We calculated the density of states near the Fermi level, change in volume per atom, distance to the site's neighbours and substitution energy of 9 silver-doped crystals that contain silicon with PBE, using the unnamed code, and the results are given below.

```
crystal    crystal structure                      defect  DOS within 0.4 eV of the Fermi level (states/eV per atom)  change in volume (%)  mean distance to neighbours (Å)  substitution energy (eV)
ZnSiAs2                  R3m  Ag-doped, cell of 28 atoms                                                        0.2                   0.8                             2.51                      1.19
Ti3TaSi4                Pmmm  Ag-doped, cell of 32 atoms                                                        0.6                   0.9                             2.88                      2.24
HfTiSi2               Pmc2_1  Ag-doped, cell of 32 atoms                                                        0.4                   1.0                             2.78                      3.06
ZrTi3Si4                  Pm  Ag-doped, cell of 32 atoms                                                        0.5                   1.0                             2.72                      3.15
Ni4Si3Ge                  R3  Ag-doped, cell of 32 atoms                                                        0.4                   3.1                             2.75                      2.34
CoSi               CsCl type  Ag-doped, cell of 32 atoms                                                        0.6                   3.2                             2.56                      3.34
CoCuSi4                 R-3m  Ag-doped, cell of 24 atoms                                                        0.3                   3.2                             2.56                      1.36
CoNi4Si10               Immm  Ag-doped, cell of 30 atoms                                                        0.3                   3.9                             2.54                      3.36
CoNi3Si8                Cmmm  Ag-doped, cell of 24 atoms                                                        0.3                   4.7                             2.52                      3.42
```

A larger change in volume per atom tended to go with a higher substitution energy. This did not hold for Ag-doped CoCuSi4 and Ag-doped HfTiSi2. Ag-doped CoCuSi4 had a larger change in volume per atom (3.2 %, against 1.0 % for Ag-doped HfTiSi2), and yet its substitution energy was lower: 1.36 eV against 3.06 eV. For the crystals that contain cobalt, 4 in all, the mean change in volume per atom came to 3.8 %. The others averaged 1.4 %. Of all entries, the change in volume per atom was largest for Ag-doped CoNi3Si8 (4.7 %) and smallest for Ag-doped ZnSiAs2 (0.8 %). Defect energies were for neutral defects, with atoms exchanged with the pure elements.